Crystals that contain manganese: computed volume per atom and band gap on the k-point mesh

For 7 crystals that contain manganese we compute the volume per atom and band gap on the k-point mesh with PBE+U in VASP 6.6.1. The table gives the values. Zero stands for any gap under 0.1 eV. The mean atomic mass does not come from the calculations. It follows from the formula.

\begin{tabular}{lrrrr}
\hline
crystal & structure & volume per atom (Å³) & gap on the k-point mesh (eV) & mean atomic mass (u) \\
\hline
MnFeBi2O6 & P2\_1/c & 12.5 & 0.7 & 62.5 \\
CsTa3Mn2O10 & P4/mmm & 14.9 & 1.8 & 59.1 \\
Ba2VMnO6 & Fm-3m & 12.9 & 0.0 & 47.7 \\
Ba2MnCuF9 & P2\_1 & 15.6 & 0.4 & 43.4 \\
LiLaMnO4 & P4/nmm & 12.0 & 0.0 & 37.8 \\
Mn3BiF12 & Im-3m & 17.0 & 0.0 & 37.6 \\
Li5Mn3P4O16 & Pm & 10.8 & 0.0 & 20.7 \\
\hline
\end{tabular}

For these crystals, knowing the band gap on the k-point mesh tells us little about the volume per atom. Mn3BiF12 gives the largest volume per atom, 17.0 Å³. At the other end, Li5Mn3P4O16 gives 10.8 Å³.